In this example we consider 8 gold-doped crystals. For each of them the substitution energy, change in volume per atom and distance to the site's neighbours were calculated at the r2SCAN level using GPAW, and the results are collected in the following table.

```
crystal,crystal structure,defect,substitution energy (eV),change in volume (%),mean distance to neighbours (Å)
Al5Cu,P-3m1,"Au-doped, cell of 24 atoms",-0.365,1.69,2.748
Ga5Pd,I4/mcm,"Au-doped, cell of 24 atoms",1.310,1.67,2.726
Al3Cu2,P-3m1,"Au-doped, cell of 30 atoms",-0.230,1.80,2.705
HfZn2,cubic Laves,"Au-doped, cell of 24 atoms",-0.268,1.03,2.632
SrZn2P2,P-3m1,"Au-doped, cell of 30 atoms",1.115,0.65,2.580
Pd2Si,antifluorite,"Au-doped, cell of 24 atoms",1.191,1.08,2.527
MgZnGeO4,Imma,"Au-doped, cell of 28 atoms",5.426,3.61,2.277
CaMg3H8,Immm,"Au-doped, cell of 24 atoms",3.009,2.28,1.919
```

The table suggests an inverse connection between substitution energy and distance to the site's neighbours. Crystals with a higher substitution energy usually show a smaller distance to the site's neighbours. The trend does not hold for Au-doped Ga5Pd and Au-doped HfZn2. Although the substitution energy of Au-doped Ga5Pd is higher (1.310 eV compared with -0.268 eV), its distance to the site's neighbours of 2.726 Å is larger than the 2.632 Å of Au-doped HfZn2. The substitution energy ranges from -0.365 eV for Au-doped Al5Cu to 5.426 eV for Au-doped MgZnGeO4. The defect energies below are for neutral defects, with atoms exchanged with the pure elements.